We calculated the mean nearest-neighbour distance, density and density of states near the Fermi level of 9 crystals that contain ruthenium with PBEsol in SIESTA 5.4.2 and list the results below.

```
crystal       structure  mean nearest-neighbour distance (Å)  density (g/cm³)  DOS within 0.2 eV of the Fermi level (states/eV per atom)
CoRu               Pmm2                               2.4873           11.246                                                       1.30
CuRu            WC type                               2.6070           10.774                                                       1.21
CuRuMo2            Cmmm                               2.6648           10.667                                                       0.68
LaRu2       cubic Laves                               2.8506           10.223                                                       1.39
RuN               P-62m                               1.9805            9.027                                                       0.94
MnRuSn4            I422                               2.7782            8.974                                                       0.51
Al3Cu3Ru2         P-6m2                               2.4382            6.908                                                       0.44
CaRu2P2          I4/mmm                               2.4893            6.428                                                       0.29
Zr2NiRuSi2         R-3m                               2.5080            6.390                                                       0.38
```

Crystals with a higher density tend to have a higher density of states near the Fermi level as well. One departure from this trend concerns CuRu and LaRu2. Although the density of CuRu is higher (10.774 g/cm³ versus 10.223 g/cm³), its density of states near the Fermi level is lower (1.21 states/eV per atom versus 1.39 states/eV per atom). The density is 10.774 g/cm³ for CuRu and 10.667 g/cm³ for CuRuMo2, nearly equal, whereas the density of states near the Fermi level is clearly different at 1.21 states/eV per atom and 0.68 states/eV per atom respectively. Among these crystals, the density of states near the Fermi level is highest for LaRu2 (1.39 states/eV per atom) and lowest for CaRu2P2 (0.29 states/eV per atom).